## Formation energy and volume per atom of crystals of four elements

Here are 12 crystals of four elements together with their formation energy and volume per atom. These values are calculated, not measured: the method is RPBE, and the program is SIESTA. The mean atomic mass listed here follows from the formula and does not depend on the calculations.

```
crystal,structure,formation energy (eV/atom),mean atomic mass (u),volume per atom (Å³)
Hg5TeSe2S2,R3m,-0.2894,135.26,32.338
Ni3SnPbS2,R-3m,-0.2553,80.87,18.614
LaAlInAu3,P2/m,-0.5530,145.27,22.266
MgAlInS4,Imma,-0.9695,42.05,21.898
Ba2LaPO6,Fm-3m,-2.5638,54.05,14.587
KNaTa2S6,P4/mmm,-0.9557,61.63,23.213
LaTi2BiO6,R32,-2.5283,53.96,12.807
Rb2CdHgF6,Fm-3m,-2.4708,59.79,19.507
Ba2SnPbO6,Fm-3m,-1.7567,69.66,16.443
Ti2Ta2VN5,I4mm,-1.3298,57.86,10.178
LaAl2BiO6,R32,-2.5365,49.78,11.368
Mg2C2S3O3,C2,-1.0334,21.68,19.591
```

As a rule, volume per atom and formation energy move together in this table. A larger volume per atom tends to come with a higher formation energy, though not in every case. An exception appears with MgAlInS4 and Ni3SnPbS2. Although MgAlInS4 has the larger volume per atom (21.898 Å³ against 18.614 Å³), its formation energy of −0.9695 eV/atom is lower than the −0.2553 eV/atom of Ni3SnPbS2. Ba2LaPO6 and Ti2Ta2VN5 also go against the tendency. The volume per atom of Ba2LaPO6 is larger (14.587 Å³ versus 10.178 Å³), and still the formation energy of Ba2LaPO6, at −2.5638 eV/atom, is lower than that of Ti2Ta2VN5, at −1.3298 eV/atom. The volume per atom ranges from 10.178 Å³ for Ti2Ta2VN5 up to 32.338 Å³ for Hg5TeSe2S2. If we pick out the 5 crystals that contain sulfur, their mean volume per atom is 23.131 Å³, compared with 15.308 Å³ for the remaining ones. Rb2CdHgF6 and Mg2C2S3O3 are close in volume per atom (19.507 Å³ and 19.591 Å³) and still differ clearly in formation energy (−2.4708 eV/atom and −1.0334 eV/atom).